## Point defects in crystals that contain oxygen: calculated maximum atomic spin moment and maximum gap near the Fermi level

The table below lists the maximum atomic spin moment and maximum gap near the Fermi level of 11 point defects in crystals that contain oxygen, as calculated with HSEsol in VASP. Structural relaxation was carried out in advance with r2SCAN, not with the method used for the values reported here.

| crystal | crystal structure | defect | max. spin moment of an atom (μB) | max. gap near the Fermi level (eV) |
|---|---|---|---|---|
| K2BrClO6 | R3m | K vacancy (site 1 of 2), cell of 69 atoms | 0.03 | 5.73 |
| LuYTa2O8 | P2 | Ti-doped, cell of 24 atoms | 0.27 | 4.45 |
| HfO2 | rutile | 12.5% F | 0.36 | 4.40 |
| Sc3InO6 | Cm | 11.1% Zn | 0.24 | 4.15 |
| Zr3GeO8 | I-42m | Ta-doped, cell of 24 atoms | 0.69 | 4.02 |
| MnAl2O4 | spinel | Bi-doped, cell of 56 atoms | 4.48 | 3.75 |
| Hf3SnO8 | Immm | Al-doped, cell of 24 atoms | 0.25 | 3.53 |
| Sr2ZrSnO6 | I4/m | 16.7% N | 0.60 | 3.42 |
| Na3ClO | Pm-3m | O interstitial, cell of 41 atoms | 0.94 | 2.04 |
| BaHf2PbO6 | Pmm2 | 8.33% N | 0.54 | 1.85 |
| MnWO4 | P2/c | O vacancy (next to 1 Mn and 2 W), cell of 23 atoms | 4.55 | 1.59 |

- A tendency is apparent: where the maximum gap near the Fermi level is larger, the maximum atomic spin moment is usually smaller.
- The tendency is not followed by Bi-doped MnAl2O4 and BaHf2PbO6 with 8.33% N. Here Bi-doped MnAl2O4 has the larger maximum gap near the Fermi level, 3.75 eV compared with 1.85 eV, while its maximum atomic spin moment of 4.48 μB is larger than the value of 0.54 μB for BaHf2PbO6 with 8.33% N.
- At 5.73 eV, the maximum gap near the Fermi level of the K vacancy in K2BrClO6 is the largest in this set. That of the O vacancy in MnWO4, at 1.59 eV, is the smallest.